### Lattice parameter a, Grüneisen parameter and formation energy for a set of crystals with the half-Heusler structure

Using VASP and PBEsol, we calculated the lattice parameter a, Grüneisen parameter and formation energy of 8 crystals with the half-Heusler structure, and the table that follows lists them for each crystal.

<table>
<tr><th>crystal</th><th>a (Å)</th><th>Grüneisen parameter at 300 K</th><th>formation energy (eV/atom)</th></tr>
<tr><td>ScPdSb</td><td>6.29</td><td>1.70</td><td>−1.072</td></tr>
<tr><td>ScAuSn</td><td>6.42</td><td>1.69</td><td>−0.828</td></tr>
<tr><td>LiMgAs</td><td>6.15</td><td>1.18</td><td>−0.739</td></tr>
<tr><td>MgPdBi</td><td>6.43</td><td>1.72</td><td>−0.488</td></tr>
<tr><td>LiCdAs</td><td>6.24</td><td>1.32</td><td>−0.466</td></tr>
<tr><td>LiHgP</td><td>6.06</td><td>1.60</td><td>−0.331</td></tr>
<tr><td>MgAgSb</td><td>6.47</td><td>1.84</td><td>−0.256</td></tr>
<tr><td>MgCuSn</td><td>6.16</td><td>1.65</td><td>−0.204</td></tr>
</table>

The Grüneisen parameter is largest for MgAgSb, at 1.84, and smallest for LiMgAs, at 1.18. There is a general tendency in the table for the lattice parameter a to increase as the Grüneisen parameter increases.

Contrary to this tendency, ScPdSb has a larger Grüneisen parameter than ScAuSn (1.70 against 1.69), while its lattice parameter a is smaller (6.29 Å against 6.42 Å). If we split the table into the 3 crystals that contain lithium and the remaining ones, the mean Grüneisen parameter is 1.37 for the first group and 1.72 for the second.